## Computed net spin moments per atom of selected crystals that contain chromium

We calculated the net spin moments per atom of 11 crystals that contain chromium with PBE+U, using SIESTA 5.4.2. The table shows the results. Before these calculations, the structures were relaxed with a different method, PBEsol. The mean atomic mass is taken from the formula, so it is not an output of the calculations.

| crystal | net moment per atom (μB) | mean atomic mass (u) |
|---|---|---|
| MgCr2NiO8 (C2/m) | 0.17 | 26.25 |
| LuCrO3 (Pnma) | 0.60 | 54.99 |
| Cr2O3 (R-3c) | 0.00 | 30.40 |
| CrNiO4 (Cmcm) | 0.33 | 29.11 |
| NaCrO2 (C2/m) | 0.00 | 26.75 |
| YCrO3 (Pnma) | 0.60 | 37.78 |
| NaCrO2 (R-3m) | 0.75 | 26.75 |
| Cr2CoO4 (spinel) | 1.29 | 32.42 |
| KLaCrO3 (Imm2) | 0.00 | 46.33 |
| Li2CrF6 (P4_2/mnm) | 0.22 | 19.98 |
| MnCrO4 (P2_1/m) | 0.83 | 28.49 |

The net spin moment per atom does not follow the mean atomic mass in any clear way for these crystals. A similar mean atomic mass does not mean a similar net spin moment per atom here: MgCr2NiO8 and NaCrO2 (R-3m) have 26.25 u and 26.75 u, but 0.17 μB and 0.75 μB.